### Crystals of three elements: calculated transverse speed of sound, longitudinal speed of sound and maximum zone-centre phonon frequency without LO shift

Using SevenNet at the SevenNet-0 level, the transverse speed of sound, longitudinal speed of sound and maximum zone-centre phonon frequency without LO shift were computed for 10 crystals of three elements, and the table below reports them.

| crystal | transverse speed of sound (km/s) | longitudinal speed of sound (km/s) | max. phonon at Γ, no LO shift (cm⁻¹) |
|---|---|---|---|
| TiMoN2 (R-3m) | 3.5 | 8.65 | 590 |
| Mg3N2O8 (P2_1/c) | 3.8 | 6.91 | 978 |
| Hf2Nb3N5 (I4/mmm) | 3.1 | 6.44 | 586 |
| Mg2Cu3O5 (I-4m2) | 2.1 | 5.41 | 486 |
| Fe2CoNi5 (Pmmm) | 2.4 | 5.22 | 281 |
| TiCo2Ag (P-6m2) | 2.1 | 4.80 | 297 |
| Ca3GeAs (Pm-3m) | 2.4 | 4.42 | 308 |
| Fe7CoPt8 (Cmmm) | 2.0 | 4.22 | 191 |
| ZrHf3Se8 (P-4m2) | 1.5 | 4.03 | 188 |
| Sr2GeTe3 (P-3m1) | 1.9 | 3.36 | 158 |

The two properties tend to move together: where the transverse speed of sound is higher, the maximum zone-centre phonon frequency without LO shift is usually higher too. The comparison between Fe2CoNi5 and Mg2Cu3O5 departs from this pattern, since Fe2CoNi5 has the higher transverse speed of sound, 2.4 km/s against 2.1 km/s, while its maximum zone-centre phonon frequency without LO shift is lower, 281 cm⁻¹ against 486 cm⁻¹. Averaged over the 3 crystals that contain nitrogen, the transverse speed of sound is 3.5 km/s. For the rest of the table the mean is 2.1 km/s.